For 16 crystals that contain caesium, the density and static permittivity were computed with r2SCAN in the unnamed code, and the results appear in the table.

```
crystal       structure  density (g/cm³)  static relative permittivity
Cs2PtCl6          Fm-3m             4.05                             5
Cs2GeF6           Fm-3m             4.14                             5
Cs2PtBr6          Fm-3m             4.95                             6
Cs2SnF6           Fm-3m             4.30                             6
CsPH2O4            P2_1             3.25                             6
Cs2PtClF5          I4mm             4.95                             7
Cs2BrF             R-3m             4.17                             7
Cs2ZrF6           Fm-3m             3.97                             7
CsRb3F4           Pm-3m             4.07                             7
Cs2LiGaF6         P-3m1             4.47                             8
CsMgBr3        P6_3/mmc             3.96                             8
Cs2BrCl          P4/mmm             4.16                             8
Cs2LiYCl6         Fm-3m             3.30                             9
Cs3RbF4           Pm-3m             4.45                            10
CsNaSe     half-Heusler             3.20                            10
CsTlO              C2/m             6.84                            11
```

In this table, the density and the static permittivity showed no clear relation to each other. No crystal in the table exceeded the density of CsTlO, which came to 6.84 g/cm³, and none fell below the 3.20 g/cm³ of CsNaSe.